**Computed band gap and effective electron mass for crystals that contain nitrogen**

Using VASP 6.6.1 at the AM05 level, I obtained the band gap and effective electron mass for 6 crystals that contain nitrogen, as tabulated below. The geometries come from an earlier relaxation with PBEsol, not from the method used for the properties.

```
crystal	band gap (eV)	electron mass (mₑ)
Si3Ge3N8 (C2)	3.00	0.4
HgN2 (C2/m)	0.70	0.2
ScAl2GaInN5 (Cm)	2.14	0.3
AlIn2BN4 (Cm)	0.69	0.2
Ge2SiN4 (Pm)	2.94	0.3
Si5GeN8 (R-3m)	2.37	0.3
```

Crystals with a larger band gap tend to have a larger effective electron mass as well. I find a mean band gap of 2.77 eV for the 3 crystals that contain germanium, and of 1.18 eV for all others. Si3Ge3N8 shows the largest band gap in the table, 3.00 eV, while AlIn2BN4 shows the smallest, 0.69 eV.